For 8 crystals that contain selenium, we calculated the band gaps with RS-DDH, using VASP, and the results are collected in the table below. All structures had previously been relaxed with r2SCAN+D3(BJ), a different method from the one used for the properties. The mean atomic mass listed here is fixed by the formula and is therefore not an outcome of the calculations.

```
crystal  structure  mean atomic mass (u)  band gap (eV)
H8SeC9      P2_1/c                  10.8           4.47
H8SeC13       P2/c                  11.1           3.92
AlSe        P6_3mc                  53.0           2.09
GaSe        P6_3mc                  74.3           1.90
HgSe        P3_221                 139.8           1.39
InSe         P-6m2                  96.9           1.21
InSe        P6_3mc                  96.9           1.16
CdSe        P3_221                  95.7           1.10
```

The band gap ranges from 1.10 eV for CdSe up to 4.47 eV for H8SeC9. In general, the band gap is smaller where the mean atomic mass is higher, although the trend is not strict. The trend does not hold for HgSe and CdSe. Although the mean atomic mass of HgSe, 139.8 u, is higher than that of CdSe, 95.7 u, its band gap is larger, at 1.39 eV against 1.10 eV. In the series AlSe 2.09 eV, GaSe 1.90 eV, InSe (P6_3mc) 1.16 eV, where one element is replaced by the next one down its group, the band gap falls at each step.